# Gap between filled and empty levels and defect formation energy of point defects in crystals that contain tin

For this table we took 15 point defects in crystals that contain tin and ran r2SCAN calculations in GPAW to get their gap between filled and empty levels and defect formation energy.

```
crystal     crystal structure                                                             defect  gap between filled and empty levels (eV)  defect formation energy (eV)
Si5SnN8                    Pm                                  Sn interstitial, cell of 29 atoms                                     1.850                           5.1
SnSiO4                 C222_1                                       Sn vacancy, cell of 23 atoms                                     1.118                          11.3
Si5GeSn2                P-42m                                Sn-on-Ge antisite, cell of 32 atoms                                     0.592                           0.2
Si7Sn                   P-43m                                Si-on-Sn antisite, cell of 32 atoms                                     0.570                           0.0
K5SnAs3                P2_1/c                                  Sn interstitial, cell of 37 atoms                                     0.440                           1.3
Si3Ge4Sn3                  Cm  Sn-on-Ge antisite (next to 2 Ge, 1 Si and 1 Sn), cell of 30 atoms                                     0.387                           0.1
SiSnC2                  P-4m2                                       Sn vacancy, cell of 31 atoms                                     0.165                           5.4
Si5Ge3Sn2                  Cm                        Sn vacancy (next to 4 Ge), cell of 29 atoms                                     0.000                           2.7
HfPdSn           half-Heusler                                Pd-on-Sn antisite, cell of 24 atoms                                     0.000                           2.2
Si4Ge3Sn                 Pmm2                                       Sn vacancy, cell of 31 atoms                                     0.000                           3.0
Si3Sn                   P-4m2                                  Sn interstitial, cell of 33 atoms                                     0.000                           3.6
Si5Sn                  P2_1/m                                       Sn vacancy, cell of 23 atoms                                     0.000                           3.6
SrInSn               P6_3/mmc                        Sr vacancy (next to 6 Sn), cell of 35 atoms                                     0.000                           2.7
Hf2Sn2TeS7                 Cm                                  Te interstitial, cell of 25 atoms                                     0.000                           1.6
PbSnS2                   Pmmm                         S vacancy (next to 6 Pb), cell of 23 atoms                                     0.000                           2.4
```

The highest defect formation energy in the table belonged to the Sn vacancy in SnSiO4 (11.3 eV), and the lowest defect formation energy belonged to the Si-on-Sn antisite in Si7Sn (0.0 eV). We looked for a link between defect formation energy and gap between filled and empty levels and, for these crystals, did not find a clear one. The defects were neutral, and their energies were for atoms exchanged with the pure elements.